Here we list 10 crystals of space group Imm2 that contain arsenic together with their band gaps. The values are results of WC calculations that we run in FLEUR. All structures come from a prior relaxation with PBEsol. The formula gives the mean atomic mass, so no calculation enters it.

\begin{tabular}{lrr}
\hline
crystal & band gap (eV) & mean atomic mass (u) \\
\hline
In3Sb2As & 0.00 & 110.48 \\
GaIn2Sb2As & 0.00 & 102.97 \\
TaNbAsP & 0.00 & 94.94 \\
In3As2P & 0.00 & 87.55 \\
AlGaInAs3 & 0.40 & 72.72 \\
GaIn2AsP2 & 0.46 & 72.71 \\
Al3Sb2As & 0.96 & 66.56 \\
AlGa2As3 & 0.76 & 65.20 \\
Al3As2P & 1.32 & 43.63 \\
Al2GaAsP2 & 1.34 & 43.43 \\
\hline
\end{tabular}

Most crystals that have a higher mean atomic mass show a smaller band gap. The tendency does not hold for Al3Sb2As and AlGa2As3. With 66.56 u against 65.20 u, Al3Sb2As has the higher mean atomic mass, yet its band gap (0.96 eV) is larger than that of AlGa2As3 (0.76 eV).